For 11 crystals of space group P4/mmm, the band gap, Young's modulus and elastic constant C33 were calculated with PBE+D3 using CP2K, and the results are collected in the following table. These calculations leave open whether each crystal can be made. Several may exist only on paper.

```
crystal     band gap (eV)  Young's modulus (GPa)  C33 (GPa)
K4HI3                 3.4                     15         32
K2IBr                 3.0                     17         36
Cs2IBr                3.5                     17         24
Rb2IBr                3.1                     18         29
Li4PbSe2I2            0.8                     30         36
SrLi4Se2I2            2.2                     30         35
CaLi4Se2I2            2.5                     31         37
K4HF3                 3.8                     36         52
LiAgBrCl              1.0                     36         63
GaAlAs2               0.0                     61        153
GaAlN2                0.9                    440        389
```

The Young's modulus spans from 15 GPa for K4HI3 up to 440 GPa for GaAlN2. A tendency can be seen for the elastic constant C33 to be higher in crystals whose Young's modulus is higher.

Cs2IBr and K4HI3 run against this tendency: the Young's modulus of Cs2IBr is higher (17 GPa against 15 GPa), yet its elastic constant C33 is lower (24 GPa against 32 GPa). Averaged over the 7 crystals that contain iodine, the Young's modulus is 23 GPa. For the remaining crystals the mean is 143 GPa. Replacing one element by the next one down its group, as in K2IBr 17 GPa, Rb2IBr 18 GPa, Cs2IBr 17 GPa, does not shift the Young's modulus in one direction all the way.